## Substitution energy and maximum gap near the Fermi level for a set of point defects in crystals that contain selenium

For 15 point defects in crystals that contain selenium, the table gives the substitution energy and maximum gap near the Fermi level. The calculations used rVV10 as implemented in the unnamed plane-wave code.

```
crystal       crystal structure                            defect  substitution energy (eV)  max. gap near the Fermi level (eV)
WSe2                   P6_3/mmc        Hf-doped, cell of 24 atoms                      −0.9                                 0.6
Hf2SnSe3S3                 P3m1        Al-doped, cell of 36 atoms                      −0.8                                 0.2
HfSe2                 CdI2 type         S-doped, cell of 27 atoms                      −0.6                                 0.5
HgSe                     P3_221        Sn-doped, cell of 24 atoms                      −0.3                                 0.2
SnSb2Te2Se2                 R3m        Al-doped, cell of 28 atoms                       0.1                                 0.3
W2Mo2Te5Se2S                 Cm        As-doped, cell of 24 atoms                       0.5                                 0.4
GeSe                       Pnma        Si-doped, cell of 32 atoms                       0.6                                 0.8
GeSb2Te2Se2                   –  P-doped, sheet, cell of 28 atoms                       0.7                                 0.7
WMo3Te4Se4                 P3m1        Sb-doped, cell of 36 atoms                       1.0                                 0.3
Sb2TeSe2                    R3m        As-doped, cell of 35 atoms                       1.2                                 0.3
BiSbTeSe2                   R3m         P-doped, cell of 35 atoms                       1.2                                 0.3
SiSe2                      Ibam        Cu-doped, cell of 36 atoms                       2.4                                 0.9
WMo2Te4Se2                P-6m2        Sb-doped, cell of 36 atoms                       2.6                                 0.2
InSe                        R3m        Cu-doped, cell of 28 atoms                       2.8                                 0.4
MoSe2                  P6_3/mmc        Cu-doped, cell of 24 atoms                       3.9                                 0.3
```

No clear relation between the substitution energy and the maximum gap near the Fermi level is apparent in these data. The substitution energy ranges from −0.9 eV for Hf-doped WSe2 to 3.9 eV for Cu-doped MoSe2.